Below are the calculated maximum zone-centre phonon frequency without LO shift, density and mean nearest-neighbour distance of 14 crystals that contain indium. All values come from PET-MAD-S 1.6 calculations in UPET 0.3.1.

<table>
<tr><th>crystal</th><th>max. phonon at Γ, no LO shift (cm⁻¹)</th><th>density (g/cm³)</th><th>mean nearest-neighbour distance (Å)</th></tr>
<tr><td>InSi2SbO8 (I-4m2)</td><td>1023</td><td>5.44</td><td>1.707</td></tr>
<tr><td>AlIn2AsN4 (Pm)</td><td>765</td><td>5.75</td><td>1.945</td></tr>
<tr><td>GaIn2SbN2 (P3m1)</td><td>675</td><td>6.53</td><td>2.169</td></tr>
<tr><td>Sc6InN7 (R-3m)</td><td>675</td><td>5.01</td><td>2.246</td></tr>
<tr><td>AlIn2AsN2 (P3m1)</td><td>617</td><td>5.67</td><td>2.123</td></tr>
<tr><td>Y5InN6 (P2/m)</td><td>575</td><td>6.19</td><td>2.417</td></tr>
<tr><td>KNa2InF6 (Fm-3m)</td><td>550</td><td>2.86</td><td>2.323</td></tr>
<tr><td>InP (zinc blende)</td><td>292</td><td>4.71</td><td>2.556</td></tr>
<tr><td>InAgAsCl (P3m1)</td><td>237</td><td>4.93</td><td>2.555</td></tr>
<tr><td>InRu2W (Heusler)</td><td>203</td><td>13.38</td><td>2.723</td></tr>
<tr><td>AlIn6 (C2/m)</td><td>201</td><td>6.85</td><td>3.063</td></tr>
<tr><td>AgInTe2 (R3m)</td><td>185</td><td>5.81</td><td>2.771</td></tr>
<tr><td>In5Sn7 (I4mm)</td><td>149</td><td>6.59</td><td>2.997</td></tr>
<tr><td>InAg (WC type)</td><td>144</td><td>8.95</td><td>2.948</td></tr>
</table>

Crystals with a higher maximum zone-centre phonon frequency without LO shift mostly have a smaller mean nearest-neighbour distance. AlIn6 and InAg run against this tendency. The maximum zone-centre phonon frequency without LO shift is 201 cm⁻¹ for AlIn6 and 144 cm⁻¹ for InAg, but the mean nearest-neighbour distance of AlIn6, 3.063 Å, is larger than that of InAg, 2.948 Å. The highest maximum zone-centre phonon frequency without LO shift belongs to InSi2SbO8 (1023 cm⁻¹). The lowest belongs to InAg (144 cm⁻¹). The 3 crystals that contain silver have a mean maximum zone-centre phonon frequency without LO shift of 189 cm⁻¹. For the others, the mean is 520 cm⁻¹.